**The mean nearest-neighbour distance, net spin moment per atom and work function of selected films that contain manganese, as calculated**

The data set covers 14 films that contain manganese. For each of them the mean nearest-neighbour distance, net spin moment per atom and work function were calculated in GPAW with LDA, and the results are listed in the table.

```
crystal,crystal structure,film,mean nearest-neighbour distance (Å),net moment per atom (μB),work function (eV)
MnSe(001),rock salt,12.8 Å,2.51,1.994,4.32
MnFe3B2(110),Fmm2,3.5 Å,1.97,1.166,4.67
Mn3P2Te(100),–,"8 Å, Te at the surface",2.30,0.838,4.69
TaMnGe4(100),C2/m,4.1 Å,2.57,0.361,4.70
MnGaSn(100),P4/nmm,6.1 Å,2.52,0.828,4.77
MnPdGe(10-10),P-62m,16.0 Å,2.50,1.096,4.80
MnZnTe2(001),Pnnm,6.3 Å,2.57,0.801,4.82
MnAl2Ni(110),P4/mmm,7.8 Å,2.42,0.608,4.87
MnCrGa2(110),Heusler,6.2 Å,2.50,1.199,4.94
V2Mn2O7(010),C2/m,12.8 Å,1.77,0.909,4.96
Mn3Ga(0001),P6_3/mmc,6.1 Å,2.35,0.138,5.12
MnFe2Si(110),Heusler,7.7 Å,2.32,0.512,5.13
MnIr(110),P4/mmm,3.7 Å,2.56,1.557,5.37
MnPt3(111),Cu3Au type,6.7 Å,2.68,1.046,5.67
```

The net spin moment per atom is largest for MnSe(001), with 1.994 μB, and smallest for Mn3Ga(0001), with 0.138 μB. The work functions do not follow the net spin moments per atom in any clear way across this set.